### Films with (11-20) faces and their electron affinity, band gap and ionisation energy

Below are 9 films with (11-20) faces with their electron affinity, band gap and ionisation energy. The values come from calculations with rSCAN, run in VASP. All structures had been relaxed with PBEsol first. That is a different method from the one used here.

```
crystal              crystal structure                    film  electron affinity (eV)  band gap (eV)  ionisation energy (eV)
GaAlN2(11-20)                     R-3m                   7.3 Å                     4.7          0.179                   4.835
GaAlSb2(11-20)                     R3m                  13.0 Å                     4.1          0.774                   4.913
TlBiS2(11-20)                     R-3m                   8.2 Å                     3.2          1.719                   4.923
In2CS(11-20)                      P3m1                   7.6 Å                     4.4          0.720                   5.119
AlGaSbAs(11-20)                   P3m1                   8.4 Å                     3.9          1.404                   5.329
AlInAs2(11-20)                     R3m                   8.3 Å                     4.0          1.449                   5.480
Ga3In2P5(11-20)                    R3m                   4.0 Å                     3.7          2.053                   5.795
Al2Ga5In3N10(11-20)                  –  8 Å, Al at the surface                     4.4          1.355                   5.798
LiAlO2(11-20)                     R-3m                   5.6 Å                     2.2          4.101                   6.288
```

The electron affinity and the band gap tend to move in opposite directions. A larger electron affinity mostly goes with a smaller band gap. AlInAs2(11-20) is an exception. Its electron affinity is larger than that of AlGaSbAs(11-20) (4.0 eV against 3.9 eV). But its band gap is larger: 1.449 eV against 1.404 eV. The largest value of the band gap is 4.101 eV, for LiAlO2(11-20). The smallest is 0.179 eV, for GaAlN2(11-20).